Table of band gaps for crystals that contain oxygen

Calculations with optB88-vdW in CP2K gave the band gaps listed here for 18 crystals that contain oxygen. Structures used here come from an earlier relaxation with PBE. The mean atomic mass is taken from the formula rather than from the calculations.

```json
[
  {"crystal": "SiGeO4", "structure": "P2_1", "band gap (eV)": 3.9, "mean atomic mass (u)": 27.5},
  {"crystal": "TiZnO3", "structure": "R3c", "band gap (eV)": 2.9, "mean atomic mass (u)": 32.2},
  {"crystal": "GeO2", "structure": "P4_12_12", "band gap (eV)": 3.0, "mean atomic mass (u)": 34.9},
  {"crystal": "BaSrTi2O6", "structure": "P4/mmm", "band gap (eV)": 1.8, "mean atomic mass (u)": 41.7},
  {"crystal": "TeO3", "structure": "R-3c", "band gap (eV)": 1.0, "mean atomic mass (u)": 43.9},
  {"crystal": "GaInO3", "structure": "R32", "band gap (eV)": 1.3, "mean atomic mass (u)": 46.5},
  {"crystal": "BaTiO3", "structure": "cubic perovskite", "band gap (eV)": 1.7, "mean atomic mass (u)": 46.6},
  {"crystal": "HfTiO4", "structure": "C2/m", "band gap (eV)": 2.7, "mean atomic mass (u)": 48.4},
  {"crystal": "HfTiO4", "structure": "Pmn2_1", "band gap (eV)": 2.1, "mean atomic mass (u)": 48.4},
  {"crystal": "TaSbO5", "structure": "I4mm", "band gap (eV)": 1.8, "mean atomic mass (u)": 54.7},
  {"crystal": "YTaO4", "structure": "P2/c", "band gap (eV)": 4.1, "mean atomic mass (u)": 55.6},
  {"crystal": "ReO3", "structure": "ReO3 type", "band gap (eV)": 0.0, "mean atomic mass (u)": 58.6},
  {"crystal": "ZrHf3O8", "structure": "Pmm2", "band gap (eV)": 4.5, "mean atomic mass (u)": 62.9},
  {"crystal": "Ta2O5", "structure": "Cmmm", "band gap (eV)": 2.2, "mean atomic mass (u)": 63.1},
  {"crystal": "BaSrO2", "structure": "P4/mmm", "band gap (eV)": 2.3, "mean atomic mass (u)": 64.2},
  {"crystal": "HfO2", "structure": "P2_1/c", "band gap (eV)": 4.1, "mean atomic mass (u)": 70.2},
  {"crystal": "Cu3AuSO", "structure": "R3m", "band gap (eV)": 1.1, "mean atomic mass (u)": 72.6},
  {"crystal": "BaTaO3", "structure": "cubic perovskite", "band gap (eV)": 0.0, "mean atomic mass (u)": 73.3}
]
```

ZrHf3O8 and Ta2O5 have nearly the same mean atomic mass, 62.9 u and 63.1 u, but clearly different band gaps, 4.5 eV and 2.2 eV. Sorting the crystals by mean atomic mass reveals no clear pattern in the band gap. Of the crystals, 4 contain hafnium. Their mean band gap is 3.4 eV, compared with 1.9 eV for the remainder.